# Ionisation energy, minimum direct gap and electron affinity for a set of films with (100) faces

Listed here are 8 films with (100) faces together with their ionisation energy, minimum direct gap and electron affinity, each obtained from a revTPSS calculation in VASP. Structural relaxation had been done earlier, with r2SCAN.

<table>
<tr><th>crystal</th><th>crystal structure</th><th>film</th><th>ionisation energy (eV)</th><th>minimum direct gap (eV)</th><th>electron affinity (eV)</th></tr>
<tr><td>AlGa4Sb5(100)</td><td>Imm2</td><td>8.7 Å</td><td>4.6</td><td>0.67</td><td>3.95</td></tr>
<tr><td>In3As2P(100)</td><td>I-4m2</td><td>8.5 Å</td><td>5.0</td><td>1.06</td><td>3.93</td></tr>
<tr><td>GaIn2SbAs2(100)</td><td>Imm2</td><td>8.6 Å</td><td>4.9</td><td>1.07</td><td>3.81</td></tr>
<tr><td>Cd2SeS(100)</td><td>Pmn2_1</td><td>8.6 Å</td><td>5.9</td><td>1.70</td><td>4.19</td></tr>
<tr><td>BPS4(100)</td><td>I-4</td><td>13.2 Å</td><td>5.6</td><td>2.48</td><td>3.32</td></tr>
<tr><td>ZrO2(100)</td><td>P4_2/nmc</td><td>5.4 Å</td><td>4.7</td><td>2.71</td><td>1.99</td></tr>
<tr><td>HfSiO4(100)</td><td>P-42_1m</td><td>6.7 Å</td><td>7.8</td><td>3.73</td><td>4.06</td></tr>
<tr><td>SiO2(100)</td><td>rutile</td><td>10.5 Å</td><td>8.6</td><td>4.99</td><td>3.60</td></tr>
</table>

Among these crystals, SiO2(100) has the largest minimum direct gap, at 4.99 eV, and AlGa4Sb5(100) the smallest, at 0.67 eV. In general, the ionisation energy tends to be higher where the minimum direct gap is larger, though not in every case. For ZrO2(100) (minimum direct gap 2.71 eV, ionisation energy 4.7 eV) and In3As2P(100) (minimum direct gap 1.06 eV, ionisation energy 5.0 eV), the tendency fails: the larger minimum direct gap belongs to ZrO2(100), yet its ionisation energy is lower. The 3 crystals that contain oxygen have a mean minimum direct gap of 3.81 eV, and the others one of 1.40 eV.